The table below gives calculated values of the outward shift of the neighbours and maximum gap near the Fermi level for 12 tin vacancies. All calculations used r2SCAN as implemented in VASP 6.6.1.

| crystal | crystal structure | defect | mean outward shift of neighbours (Å) | max. gap near the Fermi level (eV) |
|---|---|---|---|---|
| Sn3Te2S | P-3m1 | Sn vacancy (next to 3 S and 3 Te), cell of 23 atoms | 0.16 | 0.36 |
| Sn3N4 | Fd-3m | Sn vacancy (4-fold site), cell of 27 atoms | 0.14 | 0.39 |
| SnC | zinc blende | Sn vacancy, cell of 31 atoms | 0.25 | 0.43 |
| Si3Sn3N8 | C2 | Sn vacancy (site 2 of 2), cell of 27 atoms | −0.08 | 0.51 |
| KSnP | P6_3mc | Sn vacancy, cell of 23 atoms | −0.11 | 0.62 |
| SnSeS | C2 | Sn vacancy (next to 2 S and 4 Se), cell of 23 atoms | −0.03 | 0.80 |
| Si2SnN4 | Cc | Sn vacancy, cell of 27 atoms | −0.09 | 1.00 |
| Al2SnPbO6 | R3 | Sn vacancy, cell of 39 atoms | 0.22 | 1.02 |
| GeSn3O8 | Pmmm | Sn vacancy (site 1 of 3), cell of 23 atoms | 0.07 | 1.08 |
| SnO2 | I-42d | Sn vacancy, cell of 23 atoms | −0.55 | 1.46 |
| HfSiSn2O8 | Immm | Sn vacancy, cell of 23 atoms | 0.17 | 1.46 |
| SnSiO4 | P-42_1m | Sn vacancy, cell of 23 atoms | 0.08 | 1.97 |

The maximum gap near the Fermi level ranges from 0.36 eV for the Sn vacancy in Sn3Te2S to 1.97 eV for the Sn vacancy in SnSiO4. Comparing the maximum gap near the Fermi level with the outward shift of the neighbours across the table reveals no clear trend. A mean maximum gap near the Fermi level of 1.40 eV is found for the 5 crystals that contain oxygen, and one of 0.59 eV for all others.